For 8 crystals of space group Pmm2, the formation energy, effective electron mass and effective hole mass were calculated in VASP at the PBE+D3(BJ) level and are listed below.

```
crystal	formation energy (eV/atom)	electron mass (mₑ)	hole mass (mₑ)
GaB3PN3	-0.35	0.55	0.61
Cd2Hg2I5Cl3	-0.77	0.26	0.79
NaAuICl	-0.82	0.24	1.11
LiAuICl	-0.83	0.28	0.48
Zn3CdSn2O6	-1.10	1.58	0.62
ZrGe2SnO8	-1.93	0.23	1.71
LaBiO3	-2.25	0.39	3.66
ZrHfGe2O8	-2.41	0.27	1.47
```

Effective hole mass and formation energy tend to move in opposite directions here, with some exceptions. One exception: Cd2Hg2I5Cl3 has the larger effective hole mass (0.79 mₑ against 0.48 mₑ for LiAuICl), yet its formation energy (−0.77 eV/atom) is higher than that of LiAuICl (−0.83 eV/atom). NaAuICl and Zn3CdSn2O6 form a further exception. NaAuICl has the larger effective hole mass (1.11 mₑ against 0.62 mₑ), yet its formation energy (−0.82 eV/atom) is higher than that of Zn3CdSn2O6 (−1.10 eV/atom). Formation energy ranges from −2.41 eV/atom for ZrHfGe2O8 up to −0.35 eV/atom for GaB3PN3. For the 4 entries that contain oxygen, the mean formation energy comes to −1.92 eV/atom. For the rest it is −0.69 eV/atom.